The minimum direct gap and ionisation energy reported here for 10 single layers are calculated values. I obtained them with rev-vdW-DF2, as implemented in CP2K, and list them in the table.

```
crystal    minimum direct gap (eV)  ionisation energy (eV)
CaZnH4O4                     3.430                     4.4
MgAl2S4                      2.077                     5.3
BiSBr                        1.874                     7.0
V2O5                         1.759                     9.1
SnS                          1.695                     4.8
HfSeS                        1.653                     6.0
Si3H                         1.496                     4.7
PbBi2Se4                     1.177                     6.3
Bi2TeSe2                     1.175                     6.2
GeBiSbSe4                    1.038                     5.8
```

I find the largest minimum direct gap for CaZnH4O4 (3.430 eV) and the smallest minimum direct gap for GeBiSbSe4 (1.038 eV). Knowing the ionisation energy of a crystal here gives no clear indication of its minimum direct gap. I find a mean minimum direct gap of 1.261 eV for the 4 crystals that contain selenium, and of 2.055 eV for the rest.